For 10 crystals of space group Pm-3m that contain silver, volume per atom and density were calculated with PBE in VASP 6.6.1. The table sums up what came out. Mean atomic mass is listed for reference only. It comes from the formula, not from the calculations.

```json
[
  {"crystal": "CsBe3Ag", "volume per atom (Å³)": 20.83, "mean atomic mass (u)": 53.56, "density (g/cm³)": 4.27},
  {"crystal": "AgAu3P", "volume per atom (Å³)": 21.08, "mean atomic mass (u)": 145.95, "density (g/cm³)": 11.50},
  {"crystal": "K3SrAg3", "volume per atom (Å³)": 58.17, "mean atomic mass (u)": 75.50, "density (g/cm³)": 2.15},
  {"crystal": "Cd3AgS4", "volume per atom (Å³)": 20.29, "mean atomic mass (u)": 71.67, "density (g/cm³)": 5.87},
  {"crystal": "CsV3Ag", "volume per atom (Å³)": 29.14, "mean atomic mass (u)": 78.72, "density (g/cm³)": 4.49},
  {"crystal": "K3Ag2", "volume per atom (Å³)": 53.89, "mean atomic mass (u)": 66.61, "density (g/cm³)": 2.05},
  {"crystal": "Zn2Ag3", "volume per atom (Å³)": 23.04, "mean atomic mass (u)": 90.87, "density (g/cm³)": 6.55},
  {"crystal": "AgRu3Si", "volume per atom (Å³)": 17.05, "mean atomic mass (u)": 87.83, "density (g/cm³)": 8.55},
  {"crystal": "Ag4W3", "volume per atom (Å³)": 21.43, "mean atomic mass (u)": 140.43, "density (g/cm³)": 10.88},
  {"crystal": "Na3ScAg", "volume per atom (Å³)": 32.89, "mean atomic mass (u)": 44.36, "density (g/cm³)": 2.24}
]
```

In most cases a higher mean atomic mass goes along with a higher density. K3SrAg3 goes against this: its mean atomic mass is higher than that of CsBe3Ag (75.50 u against 53.56 u), yet its density is lower (2.15 g/cm³ against 4.27 g/cm³). For K3SrAg3, the larger volume per atom (58.17 Å³, versus 20.83 Å³ for CsBe3Ag) is what makes it less dense, even though its atoms are heavier on average. A further case is K3Ag2. With 66.61 u, it has the higher mean atomic mass compared with 44.36 u for Na3ScAg, yet its density of 2.05 g/cm³ is lower than the 2.24 g/cm³ found for Na3ScAg. K3Ag2 has the heavier atoms, yet it is the less dense of the two. The reason is that its atoms take up more room, 53.89 Å³ per atom against 32.89 Å³ for Na3ScAg. Of all the crystals listed, AgAu3P has the highest density (11.50 g/cm³) and K3Ag2 the lowest (2.05 g/cm³).